The following table holds 11 films with (110) faces together with their mean nearest-neighbour distance and surface energy, all calculated by me with MACE-MPA-0 in MACE.

```
crystal       crystal structure    film  mean nearest-neighbour distance (Å)  surface energy (J/m²)
YCu(110)              CsCl type   7.4 Å                                2.958                   0.98
Na2CdSi(110)              F-43m  12.3 Å                                2.888                   0.31
CdPtPb(110)        half-Heusler   6.9 Å                                2.819                   0.53
AuPd(110)             CsCl type   9.1 Å                                2.800                   1.08
AgSe(110)           zinc blende  10.5 Å                                2.558                   0.17
SnS(110)                   Pnma   5.7 Å                                2.522                   0.40
Al2CoIr(110)             P4/mmm   4.1 Å                                2.475                   2.07
Fe2CoRh(110)            Heusler   4.1 Å                                2.448                   1.96
AlFe2Co(110)             P4/mmm   3.8 Å                                2.374                   1.90
TiN(110)              rock salt  10.3 Å                                2.066                   2.58
RuO2(110)              I4_1/amd   5.4 Å                                1.884                   1.19
```

Crystals with a larger mean nearest-neighbour distance mostly have a lower surface energy. Not every pair follows this. For YCu(110) the mean nearest-neighbour distance is 2.958 Å and for AgSe(110) it is 2.558 Å, so YCu(110) has the larger mean nearest-neighbour distance, yet the surface energy of YCu(110), 0.98 J/m², is higher than that of AgSe(110), 0.17 J/m².